The table lists the density and volume per atom of 7 crystals of space group I-4, calculated with PBEsol in VASP. The column for mean atomic mass follows directly from each formula and involves no calculation of the crystal.

| crystal | density (g/cm³) | volume per atom (Å³) | mean atomic mass (u) |
|---|---|---|---|
| LiBePS4 | 2.225 | 18.674 | 25.02 |
| TaZn2BAs4 | 6.344 | 20.359 | 77.78 |
| ZnHgSiSe4 | 5.957 | 24.288 | 87.13 |
| Li2GePbSe4 | 4.653 | 27.192 | 76.20 |
| Cu2HgSiTe4 | 6.547 | 27.459 | 108.27 |
| In2CuAgTe4 | 6.053 | 31.256 | 113.93 |
| AlGaInBiSb4 | 5.601 | 33.632 | 113.44 |

Crystals with a larger volume per atom mostly have a higher mean atomic mass as well. The tendency does not hold for Li2GePbSe4 and TaZn2BAs4. Although Li2GePbSe4 has the larger volume per atom, 27.192 Å³ against 20.359 Å³, its mean atomic mass of 76.20 u is lower than the 77.78 u of TaZn2BAs4. AlGaInBiSb4 has the largest volume per atom in the table, 33.632 Å³, and LiBePS4 the smallest, 18.674 Å³.